Distance to the site's neighbours and maximum gap near the Fermi level of selected cadmium-doped crystals

For 7 cadmium-doped crystals I calculated distance to the site's neighbours and maximum gap near the Fermi level with PBEsol. The runs were done in the unnamed code, and the results are in the table.

```
crystal    crystal structure                                                               defect  mean distance to neighbours (Å)  max. gap near the Fermi level (eV)
Zn3GaInO6                R3m                                           Cd-doped, cell of 44 atoms                           2.2525                               1.022
Sc2InN3                P-3m1                                           Cd-doped, cell of 48 atoms                           2.3721                               0.808
Y2ZnNiO6                 R-3                                           Cd-doped, cell of 40 atoms                           2.2107                               0.988
LiCl                    Immm  Cd-doped, +1.5% biaxial strain in the (110) plane, cell of 54 atoms                           2.7787                               3.728
YScN2                   C2/m                                           Cd-doped, cell of 32 atoms                           2.4541                               0.498
Zn2SeS                  P3m1                                           Cd-doped, cell of 36 atoms                           2.5342                               1.441
ZnMoO4                     –                                    Cd-doped, sheet, cell of 36 atoms                           2.1444                               2.957
```

I see no consistent connection between distance to the site's neighbours and maximum gap near the Fermi level in these data. The largest maximum gap near the Fermi level in the table belongs to Cd-doped LiCl (3.728 eV), the smallest to Cd-doped YScN2 (0.498 eV).